Calculated minimum direct gap, mean nearest-neighbour distance, electron affinity and ionisation energy of films that contain fluorine

Using r2SCAN+D3(BJ)-ATM in the unnamed plane-wave code, minimum direct gap, mean nearest-neighbour distance, electron affinity and ionisation energy were calculated for 9 films that contain fluorine, and the table gives the results.

```
crystal         crystal structure    film  minimum direct gap (eV)  mean nearest-neighbour distance (Å)  electron affinity (eV)  ionisation energy (eV)
KF(110)                 rock salt   9.4 Å                    5.482                                2.582                   0.454                    5.94
SrF2(311)                fluorite   5.3 Å                    5.580                                2.303                   0.910                    6.48
BaZnF4(010)                Cmc2_1  14.6 Å                    5.435                                2.096                   2.139                    7.56
K2NaAlF6(110)               Fm-3m   8.6 Å                    6.318                                2.016                   1.587                    7.91
RbSbF6(11-20)                 R-3   3.9 Å                    6.686                                2.000                   3.320                    9.99
Li2TiF6(001)             P4_2/mnm  13.6 Å                    5.168                                1.885                   3.656                    8.80
GaInF6(11-20)                 R-3   5.2 Å                    4.682                                1.856                   5.542                   10.21
KSrCO3F(11-20)              P-6m2   7.8 Å                    4.229                                1.821                   1.457                    5.68
KCaCO3F(11-20)              P-6m2  10.3 Å                    4.727                                1.762                   1.293                    6.02
```

Looking at the minimum direct gap alone, the range runs from 4.229 eV for KSrCO3F(11-20) to 6.686 eV for RbSbF6(11-20). Crystals with a larger minimum direct gap mostly have a larger mean nearest-neighbour distance as well, though not without exceptions. RbSbF6(11-20) runs against this: its minimum direct gap is larger than that of KF(110) (6.686 eV against 5.482 eV), yet its mean nearest-neighbour distance, 2.000 Å, is smaller than the 2.582 Å of KF(110).